# Results for crystals that contain aluminium: mean nearest-neighbour distance and formation energy

We consider 18 crystals that contain aluminium. Their mean nearest-neighbour distance and formation energy were computed in SevenNet 0.13.0 at the SevenNet-l3i5 level and are listed below. One column differs in kind. The mean atomic mass follows from the formula and is not a calculated result.

| crystal | mean nearest-neighbour distance (Å) | mean atomic mass (u) | formation energy (eV/atom) |
|---|---|---|---|
| Al2GaBN4 (Cm) | 1.7497 | 23.8 | −0.915 |
| Li4Al3GaO8 (P1) | 1.8404 | 19.2 | −2.567 |
| Li4AlGa3O8 (P1) | 1.8744 | 24.5 | −2.209 |
| AlWN2 (P3m1) | 1.9137 | 59.7 | −0.585 |
| HfTiAlCuO6 (R3) | 1.9304 | 41.3 | −2.639 |
| Al3GaIn4O12 (R3) | 1.9611 | 40.1 | −2.088 |
| Al2Ga4PN5 (P1) | 1.9612 | 36.2 | −0.586 |
| BaHfAl2O6 (Imm2) | 1.9973 | 46.6 | −2.920 |
| AlBiO3 (R-3c) | 2.0208 | 56.8 | −2.068 |
| BaHfAl2O6 (I-42m) | 2.0318 | 46.6 | −2.883 |
| LaAl2BiO6 (P4_2/mcm) | 2.0361 | 49.8 | −2.678 |
| AlSn2BiO6 (Fm-3m) | 2.1214 | 56.9 | −1.284 |
| Sc2Al2InN5 (Immm) | 2.1299 | 32.9 | −1.059 |
| Al3GaAs2P2 (Pmm2) | 2.4077 | 45.3 | −0.526 |
| V6AlSb (Pm-3) | 2.4423 | 56.8 | −0.171 |
| Cs3NbAl2C3 (P-62m) | 2.5493 | 64.6 | 0.395 |
| Al3Pd2 (P-3m1) | 2.5497 | 58.8 | −0.784 |
| La3AlO (Pm-3m) | 2.7269 | 91.9 | −1.362 |

Crystals with a larger mean nearest-neighbour distance tend to have a higher mean atomic mass as well. The rule is not strict. Compare Sc2Al2InN5 and AlWN2. The mean nearest-neighbour distance of Sc2Al2InN5 is larger, at 2.1299 Å against 1.9137 Å. Yet its mean atomic mass is lower: 32.9 u against 59.7 u. Another exception appears when Al3GaAs2P2 is compared with AlBiO3. Al3GaAs2P2 has a larger mean nearest-neighbour distance (2.4077 Å against 2.0208 Å). Its mean atomic mass is still lower (45.3 u against 56.8 u).